Films with (100) faces: surface energy and mean nearest-neighbour distance

For 12 films with (100) faces, I ran PBE calculations in the unnamed plane-wave code and collected the surface energy and mean nearest-neighbour distance in the table below.

\begin{tabular}{lrrrr}
\hline
crystal & crystal structure & film & surface energy (J/m²) & mean nearest-neighbour distance (Å) \\
\hline
LaScTe(100) & P4/nmm & 6.7 Å & 0.82 & 3.117 \\
ZrGeTe(100) & P4/nmm & 5.8 Å & 1.21 & 2.853 \\
ZrGa3(100) & I4/mmm & 8.0 Å & 1.25 & 2.727 \\
ZnNiSn8(100) & C222 & 9.7 Å & 0.50 & 2.672 \\
SrClF(100) & P4/nmm & 6.2 Å & 0.46 & 2.610 \\
W3Si4Ge2(100) & C2/m & 12.0 Å & 2.07 & 2.603 \\
Ta2AsP(100) & Imm2 & 8.4 Å & 2.40 & 2.502 \\
Nb3Co8(100) & C2/m & 12.0 Å & 2.61 & 2.487 \\
AlCu(100) & C2/m & 15.9 Å & 1.50 & 2.467 \\
ZnCu2PbS4(100) & I-4 & 8.3 Å & 0.35 & 2.316 \\
Y2ScInN4(100) & I-4m2 & 12.0 Å & 0.88 & 2.293 \\
HfO2(100) & P4\_2/nmc & 3.6 Å & 0.82 & 1.995 \\
\hline
\end{tabular}

- Sorting by mean nearest-neighbour distance does not put the surface energy in any recognizable order.
- SrClF(100) and W3Si4Ge2(100) have nearly the same mean nearest-neighbour distance (2.610 Å and 2.603 Å), but clearly different surface energies: 0.46 J/m² and 2.07 J/m².
- The mean nearest-neighbour distance ranges from 1.995 Å for HfO2(100) up to 3.117 Å for LaScTe(100).